For 18 crystals of space group Fm-3m we tabulate the band gaps. These are computed results, obtained with HSE06 using VASP 6.6.1. Structural relaxation was carried out earlier with PBEsol and not repeated for these calculations. The mean atomic mass is simply read off from the formula of each crystal, not obtained from the calculations.

```json
[
  {"crystal": "NaPF6", "band gap (eV)": 9.6, "mean atomic mass (u)": 21.0},
  {"crystal": "Cs2NaYF6", "band gap (eV)": 9.4, "mean atomic mass (u)": 49.2},
  {"crystal": "Cs2NaYCl6", "band gap (eV)": 6.6, "mean atomic mass (u)": 59.0},
  {"crystal": "Cs2KHoCl6", "band gap (eV)": 5.8, "mean atomic mass (u)": 68.3},
  {"crystal": "Cs2NaYBr6", "band gap (eV)": 5.5, "mean atomic mass (u)": 85.7},
  {"crystal": "Cs2CdPbF6", "band gap (eV)": 5.1, "mean atomic mass (u)": 69.9},
  {"crystal": "Cs2KBiCl6", "band gap (eV)": 5.0, "mean atomic mass (u)": 72.7},
  {"crystal": "Ba2ScTaO6", "band gap (eV)": 4.6, "mean atomic mass (u)": 59.7},
  {"crystal": "Sr2HfTiO6", "band gap (eV)": 4.1, "mean atomic mass (u)": 49.8},
  {"crystal": "Ba2HfPbO6", "band gap (eV)": 3.9, "mean atomic mass (u)": 75.6},
  {"crystal": "HfTiPb2O6", "band gap (eV)": 3.9, "mean atomic mass (u)": 73.7},
  {"crystal": "K2YCuI6", "band gap (eV)": 3.3, "mean atomic mass (u)": 99.2},
  {"crystal": "Ba2NiMoO6", "band gap (eV)": 3.2, "mean atomic mass (u)": 52.5},
  {"crystal": "Cs2HfI6", "band gap (eV)": 3.0, "mean atomic mass (u)": 134.0},
  {"crystal": "Cs2ZrI6", "band gap (eV)": 2.6, "mean atomic mass (u)": 124.3},
  {"crystal": "Mg2ZrTiO6", "band gap (eV)": 2.5, "mean atomic mass (u)": 28.4},
  {"crystal": "Sr2GaBiO6", "band gap (eV)": 0.8, "mean atomic mass (u)": 55.0},
  {"crystal": "La2TiMnS6", "band gap (eV)": 0.0, "mean atomic mass (u)": 57.3}
]
```

For the band gap, the extremes are NaPF6 (9.6 eV) and La2TiMnS6 (0.0 eV), the former being the largest and the latter the smallest. We find no clear pattern linking the band gap to the mean atomic mass in this set. Down the group, the band gap falls steadily: Cs2NaYF6 9.4 eV, Cs2NaYCl6 6.6 eV, Cs2NaYBr6 5.5 eV.